# Calculated mean nearest-neighbour distance and density of crystals of four elements

This page gives calculated mean nearest-neighbour distance and density for 16 crystals of four elements. The calculations were done in VASP 6.6.1 at the r2SCAN+rVV10 level. Unlike the other columns, the mean atomic mass needs no calculation beyond the formula.

| crystal | mean nearest-neighbour distance (Å) | mean atomic mass (u) | density (g/cm³) |
|---|---|---|---|
| CdMoTeO6 (P-42_1m) | 1.86 | 47.99 | 5.8 |
| ZnCdC2S6 (R-3) | 1.88 | 39.42 | 3.6 |
| HgSiPN (P3m1) | 1.98 | 68.41 | 6.6 |
| MgGe2SnO5 (P3m1) | 2.01 | 40.92 | 4.6 |
| InFeAsN (P3m1) | 2.08 | 64.90 | 6.8 |
| Si4Ge3Pb2C3 (P3m1) | 2.14 | 65.06 | 6.1 |
| Si4Ge3Sn2C3 (P3m1) | 2.15 | 50.31 | 4.8 |
| BaSrHf2O6 (Cmmm) | 2.21 | 67.79 | 8.0 |
| CoNi4Pt3Si8 (Cm) | 2.30 | 68.98 | 8.8 |
| TiNiIr2Si4 (Pm) | 2.33 | 75.42 | 9.0 |
| CrCoS2Br2 (P2_1/m) | 2.34 | 55.81 | 4.4 |
| TaPt2MoSe8 (P-6m2) | 2.55 | 108.24 | 8.3 |
| Mo2Te2SeS (P3m1) | 2.59 | 93.02 | 6.9 |
| CaZnGeBi2 (P-6m2) | 2.80 | 119.21 | 6.6 |
| Y2Pt2BiSb (R3m) | 2.84 | 149.79 | 10.3 |
| GeBi2P2I2 (R-3m) | 2.92 | 115.19 | 6.7 |

In terms of mean nearest-neighbour distance, CdMoTeO6 sits at the low end with 1.86 Å and GeBi2P2I2 at the high end with 2.92 Å. There is a rough trend that the mean nearest-neighbour distance is larger where the mean atomic mass is higher. The trend breaks for HgSiPN and Si4Ge3Sn2C3. HgSiPN has a mean atomic mass of 68.41 u and Si4Ge3Sn2C3 one of 50.31 u, yet the mean nearest-neighbour distance is 1.98 Å for HgSiPN and 2.15 Å for Si4Ge3Sn2C3, so smaller for HgSiPN.